## Calculated bulk modulus, Young's modulus and minimum optical phonon frequency for crystals of space group F-43m

Table of bulk modulus, Young's modulus and minimum optical phonon frequency, calculated with SevenNet-l3i5 in SevenNet, covering 12 crystals of space group F-43m.

```
crystal     bulk modulus (GPa)  Young's modulus (GPa)  min. optical phonon at Γ (cm⁻¹)
LiAlFe4Se8                71.5                  42.63                            42.66
MgZrAlRu                 117.8                  36.73                            80.16
SrTiGaIr                 119.5                  87.74                           103.30
LiHf4CuS8                 76.8                  55.79                            49.85
V4AlTe8                   42.6                  50.11                            47.17
LiMn4CuS8                 78.0                  64.20                            90.37
LiAlNi4Se8                71.1                  54.91                            55.90
LiZr4CuS8                 74.5                  51.72                            60.88
SrScIr4                  188.9                 126.00                            78.30
MgAl4SnO8                166.0                  84.74                           153.60
CsLiWO4                   31.2                  29.90                           -76.92
ZrSiO4                   102.8                  53.96                            52.36
```

Most crystals with a higher minimum optical phonon frequency have a higher bulk modulus too, but the trend is not strict. SrTiGaIr goes against this: its minimum optical phonon frequency is higher than that of SrScIr4 (103.30 cm⁻¹ against 78.30 cm⁻¹), yet its bulk modulus of 119.5 GPa is lower than the 188.9 GPa of SrScIr4. LiAlNi4Se8 and LiHf4CuS8 likewise break the pattern. Although the minimum optical phonon frequency of LiAlNi4Se8 is higher (55.90 cm⁻¹ against 49.85 cm⁻¹), its bulk modulus is lower (71.1 GPa against 76.8 GPa).

Frequencies listed as negative are imaginary. Where they occur, the structure is not stable in this form. Whether every crystal here can be made is not something these calculations show. Some are purely on paper.